The density of states near the Fermi level and Fermi velocity of the 8 crystals of three elements in the following table are calculated values, obtained with PBE as implemented in FLEUR. The geometries were taken from an earlier relaxation with PBEsol. The mean atomic mass listed in the table is not a result of the calculations but follows directly from the chemical formula.

\begin{tabular}{lrrrr}
\hline
crystal & structure & DOS within 0.2 eV of the Fermi level (states/eV per atom) & mean atomic mass (u) & mean Fermi velocity (×10⁵ m/s) \\
\hline
NiCu2Pt & Cm & 0.909 & 95.2 & 2.68 \\
Ga2FeCo & P4/mmm & 0.726 & 63.6 & 2.73 \\
Fe2CoNi & Pmmm & 1.042 & 57.3 & 2.92 \\
V2RuW & Heusler & 0.541 & 96.7 & 3.10 \\
Nb2CuRu & P4mm & 0.665 & 87.6 & 3.48 \\
NiPtMo & Imm2 & 0.671 & 116.6 & 4.24 \\
AlInBi2 & Amm2 & 0.361 & 139.9 & 9.66 \\
ZnPbBi2 & P4/mmm & 0.504 & 172.6 & 10.03 \\
\hline
\end{tabular}

- Of all the crystals in the table, Fe2CoNi shows the highest density of states near the Fermi level (1.042 states/eV per atom) and AlInBi2 the lowest (0.361 states/eV per atom).
- In general, a higher density of states near the Fermi level goes along with a lower Fermi velocity in this set.
- NiPtMo and V2RuW go against this: NiPtMo has the higher density of states near the Fermi level of the two (0.671 states/eV per atom against 0.541 states/eV per atom), yet its Fermi velocity is higher (4.24 ×10⁵ m/s against 3.10 ×10⁵ m/s).
- The 3 crystals that contain nickel have a mean density of states near the Fermi level of 0.874 states/eV per atom, while the remaining ones average 0.559 states/eV per atom.